Computed Poisson's ratio and elastic constant C11 for a set of crystals of three elements

The table lists the Poisson's ratio and elastic constant C11 of 16 crystals of three elements, calculated with PET-OMat-S in UPET 0.3.1.

| crystal | Poisson's ratio | C11 (GPa) |
|---|---|---|
| RbBiTe2 (R-3m) | 0.2526 | 45.7 |
| Ga2HgS4 (I-4) | 0.2518 | 54.1 |
| Ga7Sb6P (R3m) | 0.2412 | 89.6 |
| In3NiAg (P3m1) | 0.3316 | 95.2 |
| Ga4InAs5 (R3m) | 0.2513 | 103.9 |
| V2Al3As3 (R32) | 0.3381 | 127.5 |
| Ti2Al3Co3 (P-4m2) | 0.3408 | 169.2 |
| TiNbAl2 (I4/mmm) | 0.2778 | 177.6 |
| Ti4Co3Ni (Im-3m) | 0.3828 | 179.2 |
| CoRuSi4 (R-3m) | 0.3713 | 202.6 |
| Co3Cu3Pt2 (P4mm) | 0.3128 | 233.7 |
| CrTeO6 (P4mm) | 0.3423 | 249.3 |
| CaBe3O4 (I-42m) | 0.3664 | 256.0 |
| Al2CoCu (I4/mmm) | 0.2997 | 260.6 |
| Fe5GeB2 (I4/mcm) | 0.2669 | 309.4 |
| Nb2BP (P6_3/mmc) | 0.2135 | 325.0 |

Of the crystals in the table, Ti4Co3Ni had the highest Poisson's ratio (0.3828) and Nb2BP the lowest Poisson's ratio (0.2135). Within this table, the Poisson's ratio could not be predicted from the elastic constant C11. Although the elastic constant C11 of TiNbAl2 (177.6 GPa) was close to that of Ti4Co3Ni (179.2 GPa), the Poisson's ratio differed markedly, at 0.2778 against 0.3828. The 3 crystals that contain gallium had a mean Poisson's ratio of 0.2481, compared with 0.3151 for the remainder.